For this exercise we computed the Debye temperature and maximum zone-centre phonon frequency without LO shift of 13 crystals of space group Cm with PET-MAD-S 1.6, using UPET, and collected the results in the following table.

| crystal | elastic Debye temperature (K) | max. phonon at Γ, no LO shift (cm⁻¹) |
|---|---|---|
| Y3Al2InN6 | 468 | 812 |
| AlGa2SbN2 | 428 | 739 |
| Sc5GaN6 | 570 | 678 |
| In6PN5 | 349 | 579 |
| Ti2TaNbSi8 | 556 | 457 |
| WMoSbP3 | 472 | 434 |
| Rb2Na2Se3S3 | 194 | 430 |
| Zn6Cd2SeS7 | 290 | 334 |
| Mg10Al3Tl | 342 | 316 |
| In6Sb3As2P | 216 | 292 |
| Ge3Sn5Pb2 | 185 | 238 |
| Hg4Se3S | 145 | 234 |
| Zn6Te5Se | 230 | 200 |

The Debye temperature ranges from 145 K for Hg4Se3S up to 570 K for Sc5GaN6. If you plot the Debye temperature against the maximum zone-centre phonon frequency without LO shift, most points follow a rising trend, so a higher maximum zone-centre phonon frequency without LO shift usually means a higher Debye temperature. Not every pair follows the trend. Compare AlGa2SbN2 and Ti2TaNbSi8: the maximum zone-centre phonon frequency without LO shift is 739 cm⁻¹ for AlGa2SbN2 and 457 cm⁻¹ for Ti2TaNbSi8, while the Debye temperature is 428 K and 556 K, so here the Debye temperature is lower for the crystal whose maximum zone-centre phonon frequency without LO shift is higher. A further exception is Y3Al2InN6. Its maximum zone-centre phonon frequency without LO shift of 812 cm⁻¹ is higher than that of Sc5GaN6, which has 678 cm⁻¹, but its Debye temperature is lower, at 468 K compared with 570 K. A mean Debye temperature of 215 K is found for the 4 crystals that contain selenium, against 398 K for all the others. Although the maximum zone-centre phonon frequency without LO shift of WMoSbP3 (434 cm⁻¹) is close to that of Rb2Na2Se3S3 (430 cm⁻¹), the Debye temperature is 472 K for WMoSbP3 and 194 K for Rb2Na2Se3S3.